Calculations with r2SCAN in VASP gave the net spin moments per atom for 8 crystals that contain vanadium, which are tabulated below. Structural relaxation had been performed beforehand with PBE+U. Unlike the other columns, the mean atomic mass was derived from the formula rather than calculated.

```
crystal      structure  net moment per atom (μB)  mean atomic mass (u)
BaLaV2O6        P4/mmm                      0.00                 47.41
VCdCuO4           Cmcm                      0.00                 41.56
RbVNiO4           Pnma                      0.00                 37.01
Ca3VRuO7          I4mm                      0.00                 32.02
KVCrO5          Pmn2_1                      0.25                 27.75
V4Mn2O13          Fmmm                      0.42                 27.45
K2VCrF10        Pmc2_1                      0.21                 26.51
Li5V5Fe2O12         C2                      0.08                 24.71
```

The data showed a general tendency for the net spin moment per atom to be smaller where the mean atomic mass was higher. One deviation concerned KVCrO5 and Li5V5Fe2O12. Although KVCrO5 had the higher mean atomic mass, with 27.75 u against 24.71 u, its net spin moment per atom (0.25 μB) was larger than that of Li5V5Fe2O12 (0.08 μB). A close match in mean atomic mass between KVCrO5 (27.75 u) and V4Mn2O13 (27.45 u) was not reflected in the net spin moment per atom, which was 0.25 μB and 0.42 μB, respectively.